Using MACE-MPA-0 in MACE, I worked out the density and mean nearest-neighbour distance for 8 crystals that contain iodine, and these calculated values make up the table below. The mean atomic mass was not calculated but simply worked out from each formula.

<table>
<tr><th>crystal</th><th>mean atomic mass (u)</th><th>density (g/cm³)</th><th>mean nearest-neighbour distance (Å)</th></tr>
<tr><td>CsSnI3 (cubic perovskite)</td><td>126</td><td>4.227</td><td>3.403</td></tr>
<tr><td>KSnI3 (cubic perovskite)</td><td>108</td><td>3.665</td><td>3.383</td></tr>
<tr><td>CsMgI3 (P6_3/mmc)</td><td>108</td><td>4.148</td><td>3.186</td></tr>
<tr><td>Cs2PtI6 (Fm-3m)</td><td>136</td><td>4.906</td><td>3.042</td></tr>
<tr><td>K4I2O (I4/mmm)</td><td>61</td><td>2.810</td><td>2.886</td></tr>
<tr><td>CuI (wurtzite)</td><td>95</td><td>5.611</td><td>2.635</td></tr>
<tr><td>K2Na2I2O (I4/mmm)</td><td>56</td><td>2.913</td><td>2.621</td></tr>
<tr><td>LiIO3 (P6_3)</td><td>36</td><td>4.353</td><td>1.891</td></tr>
</table>

On the whole, crystals with a higher mean atomic mass also have a larger mean nearest-neighbour distance, although the pattern is not perfect. Cs2PtI6 goes against this. Its mean atomic mass is higher than that of KSnI3 (136 u against 108 u), yet its mean nearest-neighbour distance is smaller (3.042 Å against 3.383 Å). Looking at the mean nearest-neighbour distance, the two ends of the range are CsSnI3 at 3.403 Å and LiIO3 at 1.891 Å.